Calculated formation energy, effective hole mass and minimum optical phonon frequency of crystals of space group Imm2

Below are the formation energy, effective hole mass and minimum optical phonon frequency of 14 crystals of space group Imm2. The values are results of r2SCAN calculations carried out with the unnamed code.

| crystal | formation energy (eV/atom) | hole mass (mₑ) | min. optical phonon at Γ (cm⁻¹) |
|---|---|---|---|
| LuYIn2O6 | −2.7208 | 1.337 | −123.88 |
| LuYSc2O6 | −3.7750 | 1.154 | −102.55 |
| Cd2HgSeS2 | −0.6138 | 0.217 | 28.08 |
| Mg2Zn2CdTe5 | −0.7494 | 0.381 | 33.34 |
| GaIn4As2P3 | −0.3845 | 0.125 | 47.23 |
| Al2Ga2InAs5 | −0.5005 | 0.192 | 53.32 |
| In3As2P | −0.3845 | 0.070 | 55.85 |
| Ga5SbAs4 | −0.3959 | 0.102 | 57.73 |
| Zn3TeSeS | −0.7601 | 0.293 | 59.03 |
| Ga5AsP4 | −0.5086 | 0.248 | 77.88 |
| Al5As4P | −0.6538 | 0.289 | 81.60 |
| Al5AsP4 | −0.7222 | 0.451 | 96.14 |
| Al2Ga2InN5 | −0.8810 | 0.580 | 103.00 |
| ZnSiO3 | −2.2882 | 1.050 | 110.29 |

- With 110.29 cm⁻¹, ZnSiO3 has the highest minimum optical phonon frequency in the table, while LuYIn2O6 has the lowest, −123.88 cm⁻¹.
- A clear trend of the effective hole mass with the minimum optical phonon frequency is not found for these crystals.
- Separating the 3 crystals that contain oxygen from the others gives mean minimum optical phonon frequencies of −38.71 cm⁻¹ and 63.02 cm⁻¹, respectively.

The table reports imaginary phonon frequencies as negative values. Any such value means that the structure is unstable in its present form.